Calculated density of states near the Fermi level and mean nearest-neighbour distance of films with (0001) faces

Here you will find 6 films with (0001) faces, each with its density of states near the Fermi level and mean nearest-neighbour distance. None of these values are measured. They come from r2SCAN+SOC calculations run in the unnamed code.

| crystal | crystal structure | film | DOS within 0.2 eV of the Fermi level (states/eV per atom) | mean nearest-neighbour distance (Å) |
|---|---|---|---|---|
| Ag3Au2(0001) | R-3m | 11.8 Å | 0.28 | 2.8933 |
| AgAu2(0001) | – | 7 Å, Au at the surface | 0.30 | 2.8521 |
| Ag(0001) | – | 7 Å, Ag at the surface | 0.28 | 2.8521 |
| AgPd2(0001) | – | 7 Å, Pd at the surface | 0.72 | 2.8126 |
| Cu2Ag(0001) | – | 7 Å, Cu at the surface | 0.34 | 2.6765 |
| Li2AuP(0001) | P6_3/mmc | 11.7 Å | 0.08 | 2.5063 |

The mean nearest-neighbour distance ranges from 2.5063 Å for Li2AuP(0001) to 2.8933 Å for Ag3Au2(0001). We see no clear connection between the density of states near the Fermi level and the mean nearest-neighbour distance of these crystals.